# Calculated band gaps for crystals of space group Pmmn

Below you'll find band gaps of 7 crystals of space group Pmmn, as calculated with PBE0@PBE in GPAW. For the structures themselves, a prior relaxation with PBE+D3(BJ) was used. Mean atomic masses are taken from the formulas rather than calculated.

```
crystal	band gap (eV)	mean atomic mass (u)
GaSBr	2.974	61
ZrIN	3.119	77
ZrBrN	3.760	62
ZrNCl	3.789	47
HfBrN	3.979	91
HfNCl	4.014	76
AlOF	8.119	21
```

Comparing mean atomic mass with band gap across the table, I don't see a clear pattern. Of all entries, AlOF shows the largest band gap, 8.119 eV, and GaSBr the smallest, 2.974 eV.